## Table of formation energy, volume per atom and density for crystals that contain silicon

We look at 15 crystals that contain silicon in this table. The formation energy, volume per atom and density were calculated with PBE, using GPAW 26.7.0.

| crystal | structure | formation energy (eV/atom) | volume per atom (Å³) | density (g/cm³) |
|---|---|---|---|---|
| SnSiO4 | Pmn2_1 | -1.952 | 10.2 | 5.706 |
| Co3W3Si2Ge | P-62m | -0.189 | 13.1 | 12.118 |
| Co4RuSi10 | C2/m | -0.407 | 13.3 | 5.146 |
| SiO2 | P3_121 | -2.689 | 13.4 | 2.480 |
| CoNi2RuSi8 | Cmmm | -0.378 | 13.7 | 5.063 |
| W2MoSi5Ge | Cm | -0.309 | 14.0 | 8.944 |
| TaWSi4 | P4/mmm | -0.371 | 14.2 | 9.280 |
| TaWSi4 | C2/m | -0.372 | 14.2 | 9.274 |
| SiGeC | P3m1 | 0.454 | 14.3 | 4.361 |
| Ru2MoSi4Ge2 | Cm | -0.276 | 14.5 | 7.071 |
| Li18Si7Ge | P3m1 | -0.261 | 15.2 | 1.661 |
| Li18Ga5Si3 | P3m1 | -0.235 | 16.1 | 2.219 |
| Ti3NiSi8 | Pm-3m | -0.115 | 16.7 | 3.537 |
| Si5Ge4SnC2 | Cm | 0.247 | 18.7 | 4.245 |
| SiGeSn2 | Pm | 0.091 | 28.8 | 4.869 |

Crystals with a higher formation energy tend to have a larger volume per atom as well. Co3W3Si2Ge and TaWSi4 (C2/m) break the pattern. Co3W3Si2Ge has the higher formation energy, at -0.189 eV/atom against -0.372 eV/atom. Its volume per atom, 13.1 Å³, is smaller than the 14.2 Å³ of TaWSi4 (C2/m). Among the crystals that contain tin, 3 in all, the mean volume per atom is 19.2 Å³. Among the others it is 14.4 Å³. SiGeSn2 has the largest volume per atom in the table, at 28.8 Å³. SnSiO4 has the smallest volume per atom, at 10.2 Å³. With PBE, volumes usually come out slightly above measured values, and densities slightly below.